# Maximum zone-centre phonon frequency without LO shift, Poisson's ratio, density and linear thermal expansion coefficient at 300 K of crystals that contain cadmium

Here we give the maximum zone-centre phonon frequency without LO shift, Poisson's ratio, density and linear thermal expansion coefficient at 300 K for 18 crystals that contain cadmium. These are calculated values, obtained with PBEsol in VASP.

```
crystal     structure  max. phonon at Γ, no LO shift (cm⁻¹)  Poisson's ratio  density (g/cm³)  linear thermal expansion at 300 K (×10⁻⁶/K)
CdHg2S3         I-4m2                                   274            0.377             6.67                                            3
Cd2HgS3          Imm2                                   291            0.372             5.77                                            3
Mg2CdS3         I-4m2                                   369            0.364             3.06                                            4
MgCdSe2           R3m                                   278            0.362             4.50                                            5
HgCdTe2         P-4m2                                   147            0.353             6.85                                            5
Cd3HgTe4        P-4m2                                   155            0.348             6.34                                            6
Zn2CdSe3        I-4m2                                   217            0.332             5.47                                            6
BeCdTeSe         Pmm2                                   464            0.312             5.49                                            7
CdCu2SiTe4      I-42m                                   350            0.320             5.90                                            7
CdGeO3            R-3                                   671            0.350             6.78                                            8
Ga2CdS4           I-4                                   359            0.266             4.07                                            8
Hf2Cd          I4/mmm                                   143            0.297            12.43                                            9
BaCd2P2         P-3m1                                   257            0.251             5.69                                           13
BaCd2Sb2        P-3m1                                   139            0.330             6.37                                           13
CdPb3S4          R-3m                                   242            0.320             7.43                                           18
CdPb3Se4         R-3m                                   153            0.317             8.13                                           19
CdPb2SeS2       P-3m1                                   238            0.329             7.59                                           19
CdPb2Te3        P-3m1                                   119            0.323             8.07                                           20
```

The Poisson's ratio ranges from 0.251 for BaCd2P2 to 0.377 for CdHg2S3. Where the linear thermal expansion coefficient at 300 K is larger, the Poisson's ratio is usually lower.

CdPb2SeS2 goes against the trend when set beside Ga2CdS4. Its linear thermal expansion coefficient at 300 K is larger, 19 ×10⁻⁶/K against 8 ×10⁻⁶/K, while its Poisson's ratio is higher, 0.329 against 0.266. BaCd2Sb2 and BeCdTeSe also go against the tendency: BaCd2Sb2 has the larger linear thermal expansion coefficient at 300 K (13 ×10⁻⁶/K against 7 ×10⁻⁶/K), yet its Poisson's ratio is higher than that of BeCdTeSe (0.330 against 0.312). The 4 crystals that contain mercury have a mean Poisson's ratio of 0.362, compared with 0.320 for the rest.